# Bulk modulus, volume per atom, elastic constant C44 and density for a set of crystals that contain arsenic

With PET-OMAD-S in UPET, the bulk modulus, volume per atom, elastic constant C44 and density were calculated for 10 crystals that contain arsenic. The table collects the results.

| crystal | structure | bulk modulus (GPa) | volume per atom (Å³) | C44 (GPa) | density (g/cm³) |
|---|---|---|---|---|---|
| GaB3As2N2 | P3m1 | 169 | 11.15 | 105.5 | 5.2 |
| W3As4 | I4/mmm | 159 | 15.71 | 84.4 | 12.8 |
| Al4AsPS3 | P-6m2 | 81 | 19.12 | 2.6 | 3.0 |
| AlAs | Pa-3 | 67 | 20.98 | 40.5 | 4.0 |
| Al3InBAs5 | R3m | 70 | 22.06 | 30.5 | 4.4 |
| SrAs2S6 | P-31m | 49 | 23.09 | 18.5 | 3.4 |
| Al7SbAs6 | R3m | 64 | 23.71 | 30.9 | 3.8 |
| GaIn3As2P2 | P-4m2 | 62 | 25.38 | 39.2 | 5.1 |
| SrAs | P-62m | 41 | 29.90 | 27.6 | 4.5 |
| KSnAs | P6_3mc | 27 | 30.77 | 16.1 | 4.2 |

Of all entries, GaB3As2N2 has the highest elastic constant C44 (105.5 GPa) and Al4AsPS3 the lowest (2.6 GPa). Sorting by density brings out a trend: the elastic constant C44 is mostly higher where the density is higher, even if not in every case.

One exception is SrAs: its density is higher than that of AlAs (4.5 g/cm³ against 4.0 g/cm³), yet its elastic constant C44 is lower, at 27.6 GPa against 40.5 GPa. Likewise, KSnAs has a higher density than Al7SbAs6 (4.2 g/cm³ and 3.8 g/cm³, respectively), while its elastic constant C44 is lower than that of Al7SbAs6 (16.1 GPa against 30.9 GPa). For GaB3As2N2 the density is 5.2 g/cm³, for GaIn3As2P2 it is 5.1 g/cm³, almost the same. The elastic constant C44 differs clearly, with 105.5 GPa for GaB3As2N2 and 39.2 GPa for GaIn3As2P2.